Results for crystals that contain platinum: Debye temperature and volume per atom

The table gives Debye temperature and volume per atom for 9 crystals that contain platinum, calculated with PET-OMat-S in UPET.

| crystal | structure | elastic Debye temperature (K) | volume per atom (Å³) |
|---|---|---|---|
| Co2Ni4Pt3 | C2/m | 363.12 | 12.6 |
| PdPt3Si4 | Pm | 260.73 | 15.3 |
| AgPt | R-3m | 250.63 | 16.4 |
| Al6NiPt3Ru2 | Cm | 361.76 | 13.8 |
| La2ZnPt | P4/mmm | 146.66 | 25.9 |
| Cu4Pt | R-3m | 327.89 | 12.8 |
| MnPtS2 | C2/m | 213.11 | 18.1 |
| Fe2PtRu | P4/mmm | 376.45 | 13.2 |
| Ti2TaNi6Pt3 | Pmm2 | 375.69 | 13.2 |

Broadly, as the volume per atom rises here, the Debye temperature falls. Fe2PtRu and Co2Ni4Pt3 are an exception. The volume per atom of Fe2PtRu, 13.2 Å³, exceeds that of Co2Ni4Pt3, 12.6 Å³, yet the Debye temperature of Fe2PtRu is higher: 376.45 K against 363.12 K. The 3 crystals that contain nickel have a mean Debye temperature of 366.86 K. The others average 262.58 K.